**A look at mean nearest-neighbour distance, minimum direct gap and ionisation energy in single layers**

What follows are the calculated mean nearest-neighbour distance, minimum direct gap and ionisation energy of 12 single layers. The method was PBEsol, and the program was VASP 6.6.1.

| crystal | mean nearest-neighbour distance (Å) | minimum direct gap (eV) | ionisation energy (eV) |
|---|---|---|---|
| Sc2SnTe4 | 2.9296 | 0.9 | 5.042 |
| ZrHfP2I2 | 2.6616 | 2.0 | 5.533 |
| Zr2Hf2Se5S3 | 2.5787 | 0.5 | 5.699 |
| SnPbSe2 | 2.7462 | 1.4 | 4.209 |
| HfMoSnS6 | 2.4487 | 0.3 | 5.736 |
| CdHgBr4 | 2.7802 | 2.2 | 6.941 |
| Y2Te2Se | 2.9525 | 1.4 | 5.713 |
| ZrTiSn2Se8 | 2.5983 | 0.5 | 5.850 |
| Al3P2N | 1.9577 | 1.9 | 4.816 |
| Bi4Sb2Se9 | 2.8434 | 0.8 | 5.585 |
| CdGeBr6 | 2.5273 | 1.6 | 6.921 |
| AlPS4 | 2.1030 | 2.2 | 6.191 |

Knowing the minimum direct gap of a crystal here says little about its ionisation energy. Of all the crystals here, CdHgBr4 has the highest ionisation energy, at 6.941 eV. SnPbSe2 has the lowest, at 4.209 eV.